**Calculated formation energy and band gap for crystals that contain scandium**

This table covers 9 crystals that contain scandium. Listed are formation energy and band gap, calculated at the PBEsol level with SIESTA 5.4.2. The mean atomic mass column is derived from the formula and was not calculated.

| crystal | structure | formation energy (eV/atom) | mean atomic mass (u) | band gap (eV) |
|---|---|---|---|---|
| ScInN2 | I-42d | −1.0421 | 46.95 | 1.98 |
| La3Sc3In2C2 | P-4m2 | −0.4113 | 80.53 | 0.00 |
| Y2Sc3N5 | C2/m | −2.1751 | 38.27 | 0.00 |
| Y2ScGaN4 | P2/m | −1.6235 | 43.56 | 0.41 |
| Ca4ScNbSe8 | C2/m | −1.5034 | 66.42 | 0.00 |
| ScAl2InO6 | Imm2 | −2.8620 | 30.97 | 2.29 |
| Li4ScNbN4 | P2/m | −1.2742 | 22.16 | 0.86 |
| ScAlO3 | P4/mbm | −3.3228 | 23.99 | 2.18 |
| ScCuSi | P-62m | −0.7318 | 45.53 | 0.00 |

In most pairs of crystals, the one with the higher formation energy also has the higher mean atomic mass. The tendency does not hold for Li4ScNbN4 and Y2Sc3N5. With formation energy values of −1.2742 eV/atom and −2.1751 eV/atom, the mean atomic mass of Li4ScNbN4 is lower: 22.16 u against 38.27 u. Values of formation energy range from −3.3228 eV/atom for ScAlO3 to −0.4113 eV/atom for La3Sc3In2C2.